# Tellurium vacancies: outward shift of the neighbours, defect formation energy, maximum shift of a host atom and gap between filled and empty levels

We ran PBEsol calculations in VASP on 15 tellurium vacancies, and what you see in the table are the resulting outward shift of the neighbours, defect formation energy, maximum shift of a host atom and gap between filled and empty levels.

<table>
<tr><th>crystal</th><th>crystal structure</th><th>defect</th><th>mean outward shift of neighbours (Å)</th><th>defect formation energy (eV)</th><th>max. shift of a host atom (Å)</th><th>gap between filled and empty levels (eV)</th></tr>
<tr><td>CdHgTeSe</td><td>R3m</td><td>Te vacancy, cell of 27 atoms</td><td>-0.5</td><td>1.740</td><td>3.024</td><td>0.417</td></tr>
<tr><td>ZnCd4Te5</td><td>R3m</td><td>Te vacancy (site 2 of 5), cell of 29 atoms</td><td>-0.4</td><td>2.458</td><td>0.828</td><td>0.740</td></tr>
<tr><td>Cd3TeSeS</td><td>P3m1</td><td>Te vacancy, cell of 23 atoms</td><td>-0.3</td><td>2.056</td><td>0.644</td><td>0.650</td></tr>
<tr><td>MgHgTe2</td><td>R3m</td><td>Te vacancy (next to 1 Hg and 3 Mg), cell of 27 atoms</td><td>-0.2</td><td>2.132</td><td>1.732</td><td>0.570</td></tr>
<tr><td>Sb4AsTe4Br</td><td>–</td><td>Te vacancy (site 2 of 4), sheet, cell of 19 atoms</td><td>-0.2</td><td>1.419</td><td>0.792</td><td>0.000</td></tr>
<tr><td>Bi3SbTe3Se3</td><td>–</td><td>Te vacancy (next to 5 Bi and 1 Sb), sheet, cell of 19 atoms</td><td>-0.2</td><td>1.743</td><td>0.335</td><td>0.000</td></tr>
<tr><td>Cd2HgTe3</td><td>I-4m2</td><td>Te vacancy (next to 2 Cd and 2 Hg), cell of 29 atoms</td><td>-0.1</td><td>1.867</td><td>0.944</td><td>0.546</td></tr>
<tr><td>InBi2SbTe6</td><td>–</td><td>Te vacancy (next to 3 Bi, 1 In and 2 Sb), sheet, cell of 19 atoms</td><td>-0.1</td><td>1.586</td><td>0.401</td><td>0.000</td></tr>
<tr><td>CdTe</td><td>I-4m2</td><td>Te vacancy, +0.75% biaxial strain in the (001) plane, cell of 31 atoms</td><td>-0.1</td><td>2.530</td><td>0.893</td><td>1.091</td></tr>
<tr><td>GeSb2Te4</td><td>–</td><td>Te vacancy (next to 3 Ge and 3 Sb), sheet, cell of 27 atoms</td><td>-0.1</td><td>1.655</td><td>0.289</td><td>0.273</td></tr>
<tr><td>Na2Li2TeSe</td><td>R3m</td><td>Te vacancy, cell of 23 atoms</td><td>-0.1</td><td>3.024</td><td>0.591</td><td>0.524</td></tr>
<tr><td>ScBiTe2Se</td><td>–</td><td>Te vacancy (next to 1 Bi and 2 Sc), sheet, cell of 19 atoms</td><td>0.0</td><td>2.032</td><td>0.450</td><td>0.149</td></tr>
<tr><td>Be2Hg5Te7</td><td>R3m</td><td>Te vacancy (site 1 of 7), cell of 41 atoms</td><td>0.0</td><td>1.356</td><td>3.638</td><td>0.000</td></tr>
<tr><td>AgAuTe4</td><td>P2/c</td><td>Te vacancy (4-fold site), cell of 23 atoms</td><td>0.1</td><td>1.222</td><td>0.313</td><td>0.000</td></tr>
<tr><td>ZrHfTe2Se2</td><td>P2/m</td><td>Te vacancy, cell of 23 atoms</td><td>0.3</td><td>2.251</td><td>0.346</td><td>0.000</td></tr>
</table>

So defect formation energy and gap between filled and empty levels tend to rise together, and a higher defect formation energy generally means a larger gap between filled and empty levels. If you compare the Te vacancy in ZrHfTe2Se2 with the Te vacancy in CdHgTeSe, it goes against the trend. The Te vacancy in ZrHfTe2Se2 has the higher defect formation energy (2.251 eV against 1.740 eV), and still its gap between filled and empty levels (0.000 eV) is smaller than that of the Te vacancy in CdHgTeSe (0.417 eV). Likewise for the Te vacancy in Na2Li2TeSe and the Te vacancy in Cd3TeSeS: the Te vacancy in Na2Li2TeSe comes with the higher defect formation energy (3.024 eV versus 2.056 eV), and still the gap between filled and empty levels of the Te vacancy in Na2Li2TeSe is smaller than that of the Te vacancy in Cd3TeSeS, 0.524 eV as opposed to 0.650 eV. All defects here carry no charge. Their energies assume that atoms are exchanged with the pure elements.